Calculated surface energy, ionisation energy and minimum direct gap for films with (11-20) faces

Calculated values of surface energy, ionisation energy and minimum direct gap are given for 8 films with (11-20) faces. The calculations used r2SCAN+rVV10 in the unnamed code.

```
crystal	crystal structure	film	surface energy (J/m²)	ionisation energy (eV)	minimum direct gap (eV)
MgCN2(11-20)	P6_3/mmc	6.5 Å	0.938	5.64	3.9
ZrZnN2(11-20)	P3m1	4.9 Å	1.920	4.32	2.1
HgZnTe2(11-20)	R3m	9.0 Å	0.297	5.32	1.4
CdPbTe2(11-20)	R-3m	9.0 Å	0.381	5.00	1.3
Zn2AsBr(11-20)	R3m	10.1 Å	0.367	5.21	1.2
RbPb2AsBr2(11-20)	P-6m2	8.6 Å	0.365	4.21	1.1
In2O3(11-20)	R-3c	11.0 Å	1.737	6.89	1.1
Y2ScGaN4(11-20)	R3m	8.2 Å	2.337	3.25	1.0
```

In this table the ionisation energy and the surface energy show no clear relation. Of all the entries, Y2ScGaN4(11-20) has the highest surface energy, at 2.337 J/m². The lowest surface energy, 0.297 J/m², is found for HgZnTe2(11-20). Averaged over the 3 crystals that contain nitrogen, the surface energy is 1.732 J/m². The remaining crystals average 0.629 J/m².